For 9 sheets that contain lead, the minimum direct gap and energy above the bulk were calculated with rev-vdW-DF2 using Quantum ESPRESSO 7.5, and the results are given in the table.

| crystal | form | minimum direct gap (eV) | energy above the bulk (J/m²) |
|---|---|---|---|
| Pb3SO6 | single layer | 2.865 | 0.638 |
| MgPb3O4 | 2 layers | 2.510 | 0.247 |
| PbO | 3 layers | 2.045 | 0.300 |
| MgPbO2 | 4 layers | 1.938 | 0.193 |
| GePbPBr | 2 layers | 0.965 | 0.335 |
| SnPbNF | single layer | 0.866 | 0.647 |
| PbBi2Se4 | 2 layers | 0.497 | 0.305 |
| HgPbTe2 | single layer | 0.462 | 0.279 |
| PbSb2Te4 | 2 layers | 0.399 | 0.364 |

Values of the energy above the bulk range from 0.193 J/m² for MgPbO2 to 0.647 J/m² for SnPbNF. No clear relation between minimum direct gap and energy above the bulk is apparent in this table.